**Band gaps of crystals that contain hafnium**

Listed here are 11 crystals that contain hafnium with their band gaps, calculated with revTPSS in VASP 6.6.1. The structures used here had been relaxed with PBEsol. The mean atomic mass needs no calculation. It follows from the formula.

| crystal | structure | mean atomic mass (u) | band gap (eV) |
|---|---|---|---|
| CaHfAl2O6 | Pmma | 36.85 | 4.23 |
| Zr2HfTiO8 | P-42m | 44.73 | 3.56 |
| HfTiO4 | P-4m2 | 48.39 | 2.52 |
| ZrHfPb2O6 | P4mm | 78.01 | 2.18 |
| Hf2N2O | I4/mmm | 80.20 | 1.96 |
| BaHf2PbS6 | P4/mmm | 89.39 | 0.70 |
| Hf4WC5 | R-3m | 95.79 | 0.00 |
| ZrHfTi2Si4 | Pm | 59.72 | 0.00 |
| Hf2TaC3 | P-3m1 | 95.66 | 0.00 |
| HfSnSe4 | P-4m2 | 102.18 | 0.00 |
| ZrHfAl2Au2 | P-62m | 119.60 | 0.00 |

Crystals with a larger band gap mostly have a lower mean atomic mass. For BaHf2PbS6 and ZrHfTi2Si4 the order is not as expected. BaHf2PbS6 has a larger band gap (0.70 eV against 0.00 eV) and a higher mean atomic mass (89.39 u against 59.72 u). The mean band gap is 2.89 eV over the 5 crystals that contain oxygen and 0.12 eV over the remaining ones.